# Minimum direct gaps across crystals that contain strontium

Calculated minimum direct gaps for 8 crystals that contain strontium. Method: PBEsol0. Code: VASP. Structures were relaxed beforehand with a different method, PBE. Not computed: mean atomic mass. It is fixed by the formula.

| crystal | mean atomic mass (u) | minimum direct gap (eV) |
|---|---|---|
| SrMgTi2O6 (I4mm) | 30 | 5.0 |
| SrAl2Cu2O6 (I4/mcm) | 33 | 1.5 |
| BaSrTi2O6 (P4/mmm) | 42 | 3.9 |
| BaSrTi2O6 (I4mm) | 42 | 4.0 |
| SrTi2PbO6 (P4mm) | 49 | 4.6 |
| Sr2HfSnO6 (I4/m) | 57 | 6.2 |
| BaSrHf2O6 (I-42m) | 68 | 6.0 |
| SrTe2 (Pa-3) | 114 | 3.2 |

Minimum direct gap shows no clear dependence on mean atomic mass in these rows.